Calculated band gap and formation energy for crystals of space group I4/mmm that contain silver

For 7 crystals of space group I4/mmm that contain silver, the band gap and formation energy given here were computed at the PBE level using Quantum ESPRESSO. Unlike the other columns, the mean atomic mass is obtained from the formula rather than from the calculations.

\begin{tabular}{lrrr}
\hline
crystal & band gap (eV) & formation energy (eV/atom) & mean atomic mass (u) \\
\hline
Li4AgF5 & 0.5 & -2.43 & 23.06 \\
Li4AgCl5 & 1.8 & -1.55 & 31.29 \\
Li4AgBr5 & 1.6 & -1.37 & 53.52 \\
Li4AgI5 & 1.5 & -1.09 & 77.01 \\
ScAg2 & 0.0 & -0.32 & 86.90 \\
In3Ag & 0.0 & 0.04 & 113.08 \\
Hf2Ag & 0.0 & -0.13 & 154.95 \\
\hline
\end{tabular}

- In the sequence Li4AgF5 0.5 eV, Li4AgCl5 1.8 eV, Li4AgBr5 1.6 eV, Li4AgI5 1.5 eV, where a single element descends its group, the band gap is not monotonic.
- In general, the band gap falls as the mean atomic mass rises, though not in every case.
- A case that does not fit is the comparison of Li4AgBr5 (mean atomic mass 53.52 u, band gap 1.6 eV) with Li4AgF5 (mean atomic mass 23.06 u, band gap 0.5 eV), where the higher mean atomic mass is accompanied by a larger band gap.

With PBE, calculated band gaps usually fall below the measured values.